We report here the mean nearest-neighbour distance and work function of 15 films that contain silicon, as calculated at the PBE level in VASP 6.6.1.

| crystal | crystal structure | film | mean nearest-neighbour distance (Å) | work function (eV) |
|---|---|---|---|---|
| Mg6Be4Si5(110) | – | 11 Å, Be at the surface | 2.52 | 5.0 |
| Pt2Si3(11-20) | P6_3/mmc | 3.9 Å | 2.37 | 4.9 |
| OsSi(001) | P2_13 | 7.2 Å | 2.39 | 4.9 |
| Pd2Ir2SiGe(11-20) | P3m1 | 4.1 Å | 2.42 | 4.8 |
| TiPtSi2(010) | – | 13 Å, Pt at the surface | 2.49 | 4.7 |
| VNiSi(110) | half-Heusler | 9.7 Å | 2.32 | 4.7 |
| RhSi(001) | P2_13 | 7.1 Å | 2.44 | 4.6 |
| ZrSiS(100) | P4/nmm | 16.0 Å | 2.58 | 4.5 |
| CoNiSi(110) | half-Heusler | 7.6 Å | 2.25 | 4.5 |
| Zr3Ta2Si10(001) | – | 9 Å, Ta at the surface | 2.53 | 4.5 |
| NbWSi4(100) | C2/m | 12.1 Å | 2.58 | 4.3 |
| TiNbSi4(110) | F222 | 6.3 Å | 2.46 | 4.2 |
| Al2WMoSi2(100) | – | 8 Å, Al at the surface | 2.60 | 3.3 |
| ZrTiSi2(010) | – | 8 Å, Zr at the surface | 2.65 | 3.3 |
| ZrSi(010) | Cmcm | 5.0 Å | 2.67 | 3.3 |

At 2.67 Å, the mean nearest-neighbour distance of ZrSi(010) is the largest in the set. The smallest value, 2.25 Å, belongs to CoNiSi(110). Broadly speaking, the mean nearest-neighbour distance and the work function move in opposite directions: where the former is larger, the latter is usually smaller. The comparison of Mg6Be4Si5(110) with CoNiSi(110) runs counter to this trend. Although Mg6Be4Si5(110) has the larger mean nearest-neighbour distance of the two (2.52 Å against 2.25 Å), its work function is larger (5.0 eV against 4.5 eV).